# Table of density, volume per atom and band gap: crystals that contain potassium

This table holds density, volume per atom and band gap of 9 crystals that contain potassium. Each value is an r2SCAN result from VASP 6.6.1.

<table>
<tr><th>crystal</th><th>structure</th><th>density (g/cm³)</th><th>volume per atom (Å³)</th><th>band gap (eV)</th></tr>
<tr><td>KZnI3</td><td>cubic perovskite</td><td>4.35</td><td>37.02</td><td>0.0</td></tr>
<tr><td>KCdI3</td><td>cubic perovskite</td><td>4.22</td><td>41.85</td><td>0.2</td></tr>
<tr><td>KBr</td><td>CsCl type</td><td>3.14</td><td>31.44</td><td>4.8</td></tr>
<tr><td>K2Br3</td><td>P-3m1</td><td>2.95</td><td>35.81</td><td>0.0</td></tr>
<tr><td>KSrBr3</td><td>cubic perovskite</td><td>2.91</td><td>41.88</td><td>4.4</td></tr>
<tr><td>K2Cd</td><td>I4/mmm</td><td>2.12</td><td>49.83</td><td>0.0</td></tr>
<tr><td>KH3O2</td><td>P2_1/c</td><td>2.02</td><td>10.16</td><td>5.2</td></tr>
<tr><td>KBr</td><td>zinc blende</td><td>1.97</td><td>50.17</td><td>4.8</td></tr>
<tr><td>KCl</td><td>zinc blende</td><td>1.44</td><td>43.14</td><td>5.3</td></tr>
</table>

Band gap and density tend to move in opposite directions. A larger band gap usually comes with a lower density. KBr (CsCl type) and K2Cd go against this. KBr (CsCl type) has the larger band gap (4.8 eV against 0.0 eV), yet its density is higher: 3.14 g/cm³ against 2.12 g/cm³. KZnI3 has the highest density in the table, 4.35 g/cm³. KCl has the lowest, 1.44 g/cm³.